The table below holds 11 crystals that contain yttrium. Its columns give the mean nearest-neighbour distance and density of states near the Fermi level. The values come from calculations with PW91 in SIESTA. The mean atomic mass is not a calculated result. It follows directly from the formula.

```json
[
  {"crystal": "YP2 (P6/mmm)", "mean atomic mass (u)": 50, "mean nearest-neighbour distance (Å)": 2.6296, "DOS within 0.2 eV of the Fermi level (states/eV per atom)": 0.40},
  {"crystal": "YS (rock salt)", "mean atomic mass (u)": 60, "mean nearest-neighbour distance (Å)": 2.7664, "DOS within 0.2 eV of the Fermi level (states/eV per atom)": 0.46},
  {"crystal": "Li2YB2C (I4/mmm)", "mean atomic mass (u)": 23, "mean nearest-neighbour distance (Å)": 1.9490, "DOS within 0.2 eV of the Fermi level (states/eV per atom)": 0.32},
  {"crystal": "YPd2B2C (I4/mmm)", "mean atomic mass (u)": 56, "mean nearest-neighbour distance (Å)": 1.9395, "DOS within 0.2 eV of the Fermi level (states/eV per atom)": 0.45},
  {"crystal": "Y4AlPd4Bi (P4/m)", "mean atomic mass (u)": 102, "mean nearest-neighbour distance (Å)": 2.8535, "DOS within 0.2 eV of the Fermi level (states/eV per atom)": 0.57},
  {"crystal": "YC2 (P6/mmm)", "mean atomic mass (u)": 38, "mean nearest-neighbour distance (Å)": 2.1131, "DOS within 0.2 eV of the Fermi level (states/eV per atom)": 0.46},
  {"crystal": "YPt (Pnma)", "mean atomic mass (u)": 142, "mean nearest-neighbour distance (Å)": 2.8849, "DOS within 0.2 eV of the Fermi level (states/eV per atom)": 0.59},
  {"crystal": "YNi2Si2 (I4/mmm)", "mean atomic mass (u)": 52, "mean nearest-neighbour distance (Å)": 2.4624, "DOS within 0.2 eV of the Fermi level (states/eV per atom)": 0.62},
  {"crystal": "YB2 (P6/mmm)", "mean atomic mass (u)": 37, "mean nearest-neighbour distance (Å)": 2.1751, "DOS within 0.2 eV of the Fermi level (states/eV per atom)": 0.32},
  {"crystal": "Y2Al3Cd3 (P-6m2)", "mean atomic mass (u)": 74, "mean nearest-neighbour distance (Å)": 2.9106, "DOS within 0.2 eV of the Fermi level (states/eV per atom)": 0.57},
  {"crystal": "YNi2B2C (I4/mmm)", "mean atomic mass (u)": 40, "mean nearest-neighbour distance (Å)": 1.8658, "DOS within 0.2 eV of the Fermi level (states/eV per atom)": 0.49}
]
```

The mean density of states near the Fermi level is 0.40 states/eV per atom for the 4 crystals that contain boron. It is 0.52 states/eV per atom for the others. The density of states near the Fermi level and the mean atomic mass tend to go together. A higher density of states near the Fermi level mostly comes with a higher mean atomic mass. One exception is YNi2B2C against YPd2B2C. YNi2B2C has the higher density of states near the Fermi level (0.49 states/eV per atom against 0.45 states/eV per atom). Yet its mean atomic mass is lower: 40 u against 56 u.